The values in the table come from PBEsol calculations in VASP and give the Debye temperature and volume per atom of 13 crystals of space group Pmn2_1.

```json
[
  {"crystal": "CdTeO4", "elastic Debye temperature (K)": 246.45, "volume per atom (Å³)": 14.669},
  {"crystal": "AlInSe2", "elastic Debye temperature (K)": 232.37, "volume per atom (Å³)": 23.856},
  {"crystal": "RuSO", "elastic Debye temperature (K)": 581.68, "volume per atom (Å³)": 11.936},
  {"crystal": "LiAgH2", "elastic Debye temperature (K)": 334.28, "volume per atom (Å³)": 10.156},
  {"crystal": "Ag3PSe4", "elastic Debye temperature (K)": 168.19, "volume per atom (Å³)": 23.299},
  {"crystal": "In2TeS", "elastic Debye temperature (K)": 190.44, "volume per atom (Å³)": 27.091},
  {"crystal": "NiPtSi2", "elastic Debye temperature (K)": 405.74, "volume per atom (Å³)": 13.447},
  {"crystal": "Zn2TeSe", "elastic Debye temperature (K)": 242.53, "volume per atom (Å³)": 25.081},
  {"crystal": "GaAlP2", "elastic Debye temperature (K)": 466.12, "volume per atom (Å³)": 20.280},
  {"crystal": "Al2PN", "elastic Debye temperature (K)": 579.52, "volume per atom (Å³)": 14.568},
  {"crystal": "FeTeS", "elastic Debye temperature (K)": 471.09, "volume per atom (Å³)": 16.592},
  {"crystal": "Cd2SeS", "elastic Debye temperature (K)": 198.92, "volume per atom (Å³)": 26.465},
  {"crystal": "AlInS2", "elastic Debye temperature (K)": 280.55, "volume per atom (Å³)": 21.611}
]
```

The Debye temperature ranges from 168.19 K for Ag3PSe4 to 581.68 K for RuSO. Crystals with a higher Debye temperature tend to have a smaller volume per atom, though the relation is not strict. An exception is Al2PN: its Debye temperature of 579.52 K is higher than that of LiAgH2 (334.28 K), while its volume per atom of 14.568 Å³ is larger than that of LiAgH2 (10.156 Å³). For the crystals that contain selenium, 4 in number, the mean Debye temperature is 210.50 K, while the remaining crystals average 395.10 K.